### Effective hole mass and lattice parameter a of crystals of space group P4mm that contain oxygen, calculated values

Calculated values of the effective hole mass and lattice parameter a are reported here for 6 crystals of space group P4mm that contain oxygen. All calculations used rSCAN as implemented in VASP 6.6.1.

| crystal | hole mass (mₑ) | a (Å) |
|---|---|---|
| BaSrTi2O6 | 1.21 | 3.9454 |
| ZrSnO3 | 0.54 | 4.0656 |
| ZrTiSn2O6 | 0.52 | 5.5457 |
| HfTiPb2O6 | 0.55 | 5.6267 |
| HfSnPb2O6 | 0.69 | 5.7665 |
| ZrSnPb2O6 | 0.71 | 5.7911 |

The lattice parameter a and the effective hole mass of these crystals do not appear to be related in any systematic way. The lattice parameter a ranges from 3.9454 Å for BaSrTi2O6 to 5.7911 Å for ZrSnPb2O6. The 3 crystals that contain lead have a mean lattice parameter a of 5.7281 Å, compared with 4.5189 Å for the rest. Calculations of this kind do not establish whether all of these crystals can be made, and some of them exist only on paper.